Crystals of 5 elements compared by band gap and effective electron mass

The table below lists the band gap and effective electron mass of 10 crystals of 5 elements, calculated with WC in SIESTA. All structures were first relaxed with PBE, and the properties were then calculated on those geometries. The mean atomic mass needs no calculation of this kind, since it is fixed by the formula of each crystal.

```
crystal         structure  band gap (eV)  electron mass (mₑ)  mean atomic mass (u)
Al2Ga2InAs2P3          Cm            1.3               0.093                    55
LuNbSiGeO8          I-4m2            2.7               2.385                    41
HfSi3GeSnN8            Pm            2.0               0.370                    40
Ba4ZrHf2TiO12        I4mm            2.6               0.686                    62
Na12CuAgAu2O8        Amm2            1.4               0.941                    40
Al2Ga2InAs4P           Cm            0.7               0.057                    64
Zn3AlGa2Tl3O12         Cm            0.5               0.136                    56
Zn3Al2GaTl3O12         Cm            0.6               0.165                    54
Sc2AlGaIn2N6         Pmm2            1.4               0.169                    42
Zn2Ga2CdGeO8           Cm            0.6               0.151                    42
```

The effective electron mass and the band gap move largely in step, and a larger band gap is found mostly among the crystals whose effective electron mass is larger. Among the crystals that break the pattern are Zn3Al2GaTl3O12 and Al2Ga2InAs2P3, where a larger effective electron mass for Zn3Al2GaTl3O12 (0.165 mₑ against 0.093 mₑ) goes with a smaller band gap (0.6 eV against 1.3 eV). The largest effective electron mass in the set belongs to LuNbSiGeO8 (2.385 mₑ), and the smallest belongs to Al2Ga2InAs4P (0.057 mₑ). Taking only the 6 crystals that contain gallium, the effective electron mass averages 0.129 mₑ, whereas the others average 1.095 mₑ.